**Density of states near the Fermi level, formation energy and volume per atom in a set of crystals of space group I4/mmm**

This table holds calculated density of states near the Fermi level, formation energy and volume per atom for 6 crystals of space group I4/mmm. The method was PBE, run in VASP.

```
crystal,DOS within 0.2 eV of the Fermi level (states/eV per atom),formation energy (eV/atom),volume per atom (Å³)
LaC2,0.3,-0.26,17.082
CoPt2Si6,0.2,-0.45,15.070
TaPd3,0.4,-0.48,15.536
YPt2Sn2,0.5,-0.62,22.853
CaNi2Si2,0.6,-0.64,15.470
ZrNb2N3,0.4,-1.26,11.269
```

Here density of states near the Fermi level and formation energy mostly move in opposite directions. A higher density of states near the Fermi level usually comes with a lower formation energy. YPt2Sn2 and ZrNb2N3 break the pattern. With 0.5 states/eV per atom against 0.4 states/eV per atom, YPt2Sn2 has the higher density of states near the Fermi level. Its formation energy of -0.62 eV/atom is higher than the -1.26 eV/atom of ZrNb2N3. The formation energy ranges from -1.26 eV/atom for ZrNb2N3 to -0.26 eV/atom for LaC2.

Volumes from PBE tend to be a little too large. So the densities are a little too low.